The table covers 9 crystals of space group P4/mmm that contain antimony. Their Poisson's ratios were not measured but calculated, using PBEsol as implemented in Quantum ESPRESSO. The column of mean atomic mass was derived from the chemical formula alone and was not calculated.

| crystal | Poisson's ratio | mean atomic mass (u) |
|---|---|---|
| Ca2MgSbN | 0.176 | 48.0 |
| Ca2SbF | 0.218 | 55.2 |
| Sr2SbF | 0.219 | 79.0 |
| Ba2SbF | 0.237 | 103.9 |
| Y2SbP | 0.243 | 82.6 |
| Sc2SbP | 0.261 | 60.7 |
| La2SbAs | 0.262 | 118.6 |
| YScSb2 | 0.265 | 94.3 |
| Pb2SbF | 0.305 | 138.8 |

Of all entries, Pb2SbF had the highest Poisson's ratio, at 0.305, and Ca2MgSbN the lowest, at 0.176. Where the Poisson's ratio was higher, the mean atomic mass was mostly higher too. Sc2SbP and Ba2SbF did not fit this. The Poisson's ratio of Sc2SbP was higher (0.261 against 0.237), but its mean atomic mass, 60.7 u, was lower than the 103.9 u of Ba2SbF. The series Ca2SbF 0.218, Sr2SbF 0.219, Ba2SbF 0.237 differed in only one element, taken from successive rows of one group, and its Poisson's ratio increased step by step.